Calculated work function and surface energy of films that contain niobium

Using GPAW, PBE calculations were carried out for 13 films that contain niobium. The table holds their calculated work function and surface energy.

```
crystal          crystal structure   film  work function (eV)  surface energy (J/m²)
NbW(010)                      Cmmm  9.1 Å                4.59                    2.6
TaNbN2(100)                   Imm2  7.4 Å                4.22                    3.0
TaNbGa6(010)                  C2/m  5.7 Å                4.33                    1.5
TaNbAsP(010)                  Imm2  6.8 Å                4.66                    2.4
NbMo(100)                     Cmmm  8.1 Å                3.73                    3.0
ScNbB2(100)                 Pmn2_1  6.3 Å                3.50                    2.6
TaNbP4(010)                     Cm  4.9 Å                4.47                    1.9
Nb2Se3(010)                 P2_1/m  6.9 Å                4.85                    0.7
NbW4(0001)                    R-3m  9.3 Å                4.17                    3.4
NbVC2(110)                  P4/mmm  8.7 Å                3.81                    1.2
Nb3VC2N2(11-20)              P-6m2  3.6 Å                3.38                    1.7
NbAsP(100)                    C2/m  4.0 Å                4.37                    1.3
TiNbSi2(010)                  Immm  4.5 Å                3.65                    1.1
```

Of all entries, NbW4(0001) gave the highest surface energy (3.4 J/m²) and Nb2Se3(010) the lowest (0.7 J/m²). The surface energy and the work function showed no evident connection across these crystals.